## Films with (100) faces: ionisation energy and minimum direct gap

The table lists the ionisation energy and minimum direct gap of 9 films with (100) faces, which we calculate with HSE06@PBE in GPAW. We take the crystal structures as relaxed with PBE and do not relax them again.

\begin{tabular}{lrrrr}
\hline
crystal & crystal structure & film & ionisation energy (eV) & minimum direct gap (eV) \\
\hline
Li2AgSb(100) & Cmcm & 12.1 Å & 3.64 & 0.8 \\
Al2GaP3(100) & I-4m2 & 5.8 Å & 6.02 & 1.4 \\
GaInN2(100) & Pmn2\_1 & 5.1 Å & 6.14 & 1.5 \\
Ga2AsP(100) & Pmn2\_1 & 7.9 Å & 5.73 & 2.4 \\
TaSi2BiO8(100) & I-4m2 & 3.4 Å & 7.45 & 3.4 \\
HfSnO4(100) & C2/m & 10.5 Å & 7.31 & 3.5 \\
Nb2O5(100) & C2/m & 12.9 Å & 7.06 & 4.3 \\
Sr2ZrSnO6(100) & I4/m & 5.8 Å & 6.62 & 4.7 \\
BaClF(100) & P4/nmm & 8.9 Å & 7.42 & 6.4 \\
\hline
\end{tabular}

A larger minimum direct gap tends to go with a higher ionisation energy in this set. One exception involves Sr2ZrSnO6(100) and TaSi2BiO8(100). The minimum direct gap of Sr2ZrSnO6(100) is larger (4.7 eV against 3.4 eV), but its ionisation energy is lower (6.62 eV against 7.45 eV).